## Calculated gap between filled and empty levels, maximum shift of a host atom and outward shift of the neighbours for point defects in crystals that contain oxygen

This data set contains 6 point defects in crystals that contain oxygen. For each, SIESTA with PBE+D3 provides the calculated gap between filled and empty levels, maximum shift of a host atom and outward shift of the neighbours.

```
crystal   crystal structure                                      defect  gap between filled and empty levels (eV)  max. shift of a host atom (Å)  mean outward shift of neighbours (Å)
MgZn2O3              P6_3mc  Zn vacancy (site 1 of 2), cell of 35 atoms                                     0.000                            0.3                                   0.2
GeSnO4                I-4m2         Sn-on-Ge antisite, cell of 30 atoms                                     0.757                            0.2                                   0.1
ZnO                wurtzite                 O vacancy, cell of 35 atoms                                     1.956                            0.3                                  −0.3
MgZn3O4                P3m1   O vacancy (site 3 of 4), cell of 31 atoms                                     1.105                            0.3                                  −0.1
Na3Cu5O4                 Cm  O vacancy (next to 2 Cu), cell of 23 atoms                                     0.813                            0.4                                  −0.1
GeSn3O8                Immm  Sn vacancy (site 2 of 2), cell of 23 atoms                                     0.000                            0.1                                   0.0
```

The data show a tendency for the gap between filled and empty levels to fall as the outward shift of the neighbours rises, so crystals with a larger outward shift of the neighbours mostly show a smaller gap between filled and empty levels. Compare the Sn-on-Ge antisite in GeSnO4 with the Sn vacancy in GeSn3O8: the Sn-on-Ge antisite in GeSnO4 has a larger outward shift of the neighbours (0.1 Å against 0.0 Å), and still its gap between filled and empty levels is larger (0.757 eV against 0.000 eV).